For 10 point defects in crystals that contain arsenic, the change in volume per atom and maximum gap near the Fermi level were calculated with LDA using CP2K, and the results are given below.

| crystal | crystal structure | defect | change in volume (%) | max. gap near the Fermi level (eV) |
|---|---|---|---|---|
| Cd2As3I | C2/c | 16.7% Se | -1.9 | 0.60 |
| Ga2AsP | R3m | 12.5% Si | -0.4 | 0.46 |
| AlGaAsP | Pmm2 | 12.5% Zn | -0.3 | 1.11 |
| Al3Ga2As3P2 | Cm | 12.5% S | -0.2 | 1.28 |
| Zn2Si2As3P | C2 | Ga-doped, cell of 48 atoms | 0.4 | 1.07 |
| B6AsP5 | Cm | 6.67% Si | 0.4 | 1.02 |
| AlIn3As2P2 | Pmm2 | Si-doped, cell of 32 atoms | 0.4 | 0.46 |
| AlGa4As5 | I-4 | Sn-doped, cell of 30 atoms | 1.6 | 0.58 |
| Al6SbAs4P | C222 | 12.5% Te | 1.8 | 1.00 |
| Al2Ga2AsP3 | Amm2 | 25% Cd | 2.3 | 1.01 |

B6AsP5 with 6.67% Si and Al2Ga2AsP3 with 25% Cd show that a similar maximum gap near the Fermi level need not mean a similar change in volume per atom. The maximum gaps near the Fermi level are 1.02 eV and 1.01 eV, the changes in volume per atom 0.4 % and 2.3 %. No clear connection between the maximum gap near the Fermi level and the change in volume per atom appears in these data.